For 13 crystals that contain selenium I calculated the Poisson's ratio, mean nearest-neighbour distance, Debye temperature and minimum direct gap with PBEsol, using SIESTA 5.4.2. The results are in the table.

\begin{tabular}{lrrrrr}
\hline
crystal & structure & Poisson's ratio & mean nearest-neighbour distance (Å) & elastic Debye temperature (K) & minimum direct gap (eV) \\
\hline
CdSe & zinc blende & 0.3946 & 2.64 & 168.2 & 0.6 \\
ZnCd3Se4 & P-43m & 0.3874 & 2.52 & 178.3 & 0.8 \\
Mg3Hg2Se5 & I-4m2 & 0.3732 & 2.62 & 178.5 & 0.7 \\
Zn3CdSe4 & P-43m & 0.3684 & 2.50 & 222.9 & 1.1 \\
Mg7Se2S5 & I-4m2 & 0.3597 & 2.49 & 303.2 & 2.9 \\
ZnSe & wurtzite & 0.3353 & 2.46 & 248.1 & 1.4 \\
Na3AsSe4 & I-43m & 0.3260 & 2.62 & 175.5 & 0.2 \\
Ba3SeS2 & P-6m2 & 0.2791 & 3.19 & 229.1 & 2.3 \\
Sr3Te2Se & P-6m2 & 0.2751 & 3.23 & 217.1 & 2.6 \\
NaAsSe2 & R-3m & 0.2514 & 2.79 & 277.6 & 1.3 \\
Mg3ZnSe4 & C2/m & 0.2348 & 2.70 & 370.8 & 1.3 \\
GeSe & R3m & 0.2237 & 2.69 & 267.0 & 0.4 \\
Mg2TeSe & R-3m & 0.2216 & 2.83 & 325.5 & 1.3 \\
\hline
\end{tabular}

Sorting by Debye temperature roughly reverses the order by Poisson's ratio, since higher Debye temperatures tend to come with lower Poisson's ratios. An exception is Mg7Se2S5: its Debye temperature is higher than that of Sr3Te2Se (303.2 K against 217.1 K), yet its Poisson's ratio is higher (0.3597 against 0.2751). Mean Debye temperature: 294.5 K for the 4 crystals that contain magnesium, 220.4 K for the others.